## Crystals of space group R-3m: mean nearest-neighbour distance, basal-plane lattice thermal conductivity at 300 K and maximum zone-centre phonon frequency without LO shift from calculations

The table below lists 6 crystals of space group R-3m with their mean nearest-neighbour distance, basal-plane lattice thermal conductivity at 300 K and maximum zone-centre phonon frequency without LO shift. All of these values come from r2SCAN calculations run in VASP.

\begin{tabular}{lrrr}
\hline
crystal & mean nearest-neighbour distance (Å) & basal-plane lattice thermal conductivity at 300 K (W/(m K)) & max. phonon at Γ, no LO shift (cm⁻¹) \\
\hline
CsLaSe2 & 3.20 & 2.44 & 163 \\
CsYSe2 & 3.07 & 3.18 & 205 \\
CsScSe2 & 2.96 & 3.18 & 271 \\
Mg3Cd2O5 & 2.17 & 9.93 & 622 \\
BP & 1.87 & 388.77 & 844 \\
BAs & 1.91 & 235.71 & 858 \\
\hline
\end{tabular}

The maximum zone-centre phonon frequency without LO shift and the mean nearest-neighbour distance mostly pull in opposite directions here. Where the maximum zone-centre phonon frequency without LO shift is higher, the mean nearest-neighbour distance is usually smaller. Not every pair fits. For BAs the maximum zone-centre phonon frequency without LO shift is 858 cm⁻¹ and for BP it is 844 cm⁻¹, so BAs is ahead there. Its mean nearest-neighbour distance, however, is larger: 1.91 Å for BAs, 1.87 Å for BP. In the series CsScSe2 271 cm⁻¹, CsYSe2 205 cm⁻¹, CsLaSe2 163 cm⁻¹ we swap one element for the next one down its group, and each swap lowers the maximum zone-centre phonon frequency without LO shift.